**Crystals that contain oxygen: shear modulus, elastic constant C11, band gap and Debye temperature**

For 10 crystals that contain oxygen, the table gives the shear modulus, elastic constant C11, band gap and Debye temperature as calculated with LDA in the unnamed code.

```
crystal                    shear modulus (GPa)  C11 (GPa)  band gap (eV)  elastic Debye temperature (K)
RuO2 (Pa-3)                                172     539.37           0.00                         732.41
AlInO3 (cubic perovskite)                   95     318.01           0.00                         594.87
LaFeO3 (cubic perovskite)                   99     356.94           0.00                         547.29
TcO3 (ReO3 type)                           128     629.03           0.00                         737.89
MoO3 (ReO3 type)                           121     609.03           0.00                         725.80
ScInCdO4 (R3m)                              38     227.78           1.31                         357.07
Rb2TaNbO6 (P4/mmm)                         134     448.91           1.55                         616.13
CaBiAsO6 (P312)                             54     251.85           1.76                         424.44
LaNbGe2O8 (I-4m2)                           65     332.84           2.53                         491.84
ScGaIn2O6 (R3)                              76     329.21           2.60                         508.50
```

Crystals with a larger band gap mostly have a lower Debye temperature. ScGaIn2O6 and ScInCdO4 run against this tendency. ScGaIn2O6 has the larger band gap, 2.60 eV against 1.31 eV, but its Debye temperature, 508.50 K, is higher than the 357.07 K of ScInCdO4.

LDA tends to give band gaps below the measured ones.